## Calculated maximum atomic spin moment and maximum shift of a host atom for hafnium vacancies

The maximum atomic spin moment and maximum shift of a host atom shown here for 6 hafnium vacancies were obtained by calculation, with PBE as the method and Quantum ESPRESSO 7.5 as the program.

| crystal | crystal structure | defect | max. spin moment of an atom (μB) | max. shift of a host atom (Å) |
|---|---|---|---|---|
| Hf2SiGeO8 | I-4 | Hf vacancy (site 1 of 2), cell of 23 atoms | 0.57 | 0.5 |
| ZrHf2TiO8 | Pm | Hf vacancy (site 1 of 2), cell of 23 atoms | 0.67 | 0.4 |
| ZrHfO4 | P-4m2 | Hf vacancy, cell of 23 atoms | 0.64 | 0.2 |
| Hf2TiGeO8 | Cm | Hf vacancy (site 1 of 2), cell of 35 atoms | 0.47 | 0.7 |
| Hf3TiO8 | C222 | Hf vacancy (site 2 of 2), cell of 35 atoms | 0.63 | 0.5 |
| HfO2 | P2_1/c | Hf vacancy, cell of 23 atoms | 0.77 | 0.3 |

As a rule, though not a strict one, the crystals with a larger maximum atomic spin moment are those with a smaller maximum shift of a host atom. The Hf vacancy in ZrHf2TiO8 does not fit this tendency: its maximum atomic spin moment is larger than that of the Hf vacancy in ZrHfO4 (0.67 μB against 0.64 μB), yet its maximum shift of a host atom is larger (0.4 Å against 0.2 Å).

With maximum atomic spin moments of 0.64 μB and 0.63 μB, the Hf vacancy in ZrHfO4 and the Hf vacancy in Hf3TiO8 are nearly level, whereas their maximum shifts of a host atom of 0.2 Å and 0.5 Å are not. The maximum atomic spin moment spans from 0.47 μB for the Hf vacancy in Hf2TiGeO8 up to 0.77 μB for the Hf vacancy in HfO2.